Crystals that contain carbon compared by volume per atom and effective electron mass

Here are 6 crystals that contain carbon with their volume per atom and effective electron mass. Every value comes from a PBEsol calculation in VASP.

```
crystal     structure  volume per atom (Å³)  electron mass (mₑ)
SiC2N4          Pn-3m                21.197                 1.2
MgZn3C4N8          C2                13.248                 0.8
Na2SiSnCO7     P2_1/m                13.334                 0.6
SiCO4            Cmmm                 7.427                 0.4
Si6GeC7           R3m                10.565                 0.4
Si5GeC6            Cm                10.600                 0.3
```

The volume per atom spans from SiCO4, at 7.427 Å³, to SiC2N4, at 21.197 Å³. As the effective electron mass goes up, the volume per atom mostly goes up with it. Take SiCO4 and Si5GeC6: the effective electron mass is larger for SiCO4 (0.4 mₑ against 0.3 mₑ), but the volume per atom is smaller (7.427 Å³ against 10.600 Å³).